The table lists substitution energy and distance to the site's neighbours for 10 point defects in crystals that contain titanium. All values were calculated with PBE in GPAW.

| crystal | crystal structure | defect | substitution energy (eV) | mean distance to neighbours (Å) |
|---|---|---|---|---|
| TiSe2 | – | Zr-doped, sheet, cell of 36 atoms | -0.559 | 2.6685 |
| Ti2AlC | P6_3/mmc | Si-doped, cell of 32 atoms | -0.395 | 2.9468 |
| TiTeSe | – | I-doped, sheet, cell of 36 atoms | -0.264 | 2.8983 |
| Ti2CuS4 | spinel | Ga-doped, cell of 28 atoms | 0.076 | 2.3159 |
| Ti | fcc | Hf-doped, cell of 27 atoms | 0.214 | 2.9508 |
| TiTaWC3 | I4mm | V-doped, cell of 30 atoms | 0.462 | 2.1592 |
| TiPtGe | half-Heusler | Ir-doped, cell of 24 atoms | 0.595 | 2.5646 |
| HfTiC2 | Pmmn | Mo-doped, cell of 32 atoms | 1.287 | 2.2143 |
| Ti2Si3C5 | P3m1 | Sc-doped, cell of 30 atoms | 1.337 | 2.1623 |
| TiSiC2 | P3m1 | Sb-doped, cell of 32 atoms | 2.443 | 2.1103 |

Hf-doped Ti has the largest distance to the site's neighbours in the table, 2.9508 Å. Sb-doped TiSiC2 has the smallest, 2.1103 Å. Mostly, the distance to the site's neighbours is smaller in crystals whose substitution energy is higher. Hf-doped Ti and Zr-doped TiSe2 go against this. Hf-doped Ti has the higher substitution energy (0.214 eV against -0.559 eV), yet its distance to the site's neighbours is larger: 2.9508 Å against 2.6685 Å. Split the table into the 5 crystals that contain carbon and the rest. The mean distance to the site's neighbours is 2.3186 Å in the first group and 2.6796 Å in the second. Neutral defects only. Exchanged atoms come from or go to the pure elements.